### Band gap and effective electron mass for a set of crystals that contain potassium

The following table collects the calculated band gap and effective electron mass of 8 crystals that contain potassium. The calculations were carried out in CP2K 2026.2 at the PBE+D3(BJ) level. The geometries on which these values rest were obtained by relaxation with PBEsol. Unlike the other columns, the mean atomic mass is obtained from the formula and not from calculation.

\begin{tabular}{lrrrr}
\hline
crystal & structure & mean atomic mass (u) & band gap (eV) & electron mass (mₑ) \\
\hline
KI & rock salt & 83.00 & 4.01 & 0.3 \\
K2ICl & P4/mmm & 60.14 & 4.35 & 0.4 \\
K6CuAuO2 & P-6m2 & 52.71 & 0.85 & 0.7 \\
KCl & rock salt & 37.27 & 5.23 & 0.4 \\
CsKH2F4 & I422 & 31.25 & 6.60 & 0.5 \\
K3NaTeSO8 & P3m1 & 30.57 & 2.83 & 0.7 \\
KLaC2O6 & Pmn2\_1 & 29.80 & 3.98 & 1.2 \\
K2Si2O5 & I4\_1/a & 23.82 & 4.54 & 0.5 \\
\hline
\end{tabular}

- The effective electron mass ranges from 0.3 mₑ for KI to 1.2 mₑ for KLaC2O6.
- The mean atomic mass and the effective electron mass tend to move in opposite directions across the table.
- The tendency does not hold for K6CuAuO2 and CsKH2F4. With a mean atomic mass of 52.71 u, K6CuAuO2 exceeds CsKH2F4 (31.25 u), but the effective electron mass of K6CuAuO2, 0.7 mₑ, is larger than that of CsKH2F4, 0.5 mₑ.
- Another case of this kind concerns K3NaTeSO8 and K2Si2O5. Although the mean atomic mass of K3NaTeSO8 (30.57 u) is higher than that of K2Si2O5 (23.82 u), the effective electron mass of K3NaTeSO8, 0.7 mₑ, is larger than the 0.5 mₑ found for K2Si2O5.
- A mean effective electron mass of 0.8 mₑ is found for the 4 crystals that contain oxygen, and one of 0.4 mₑ for the rest.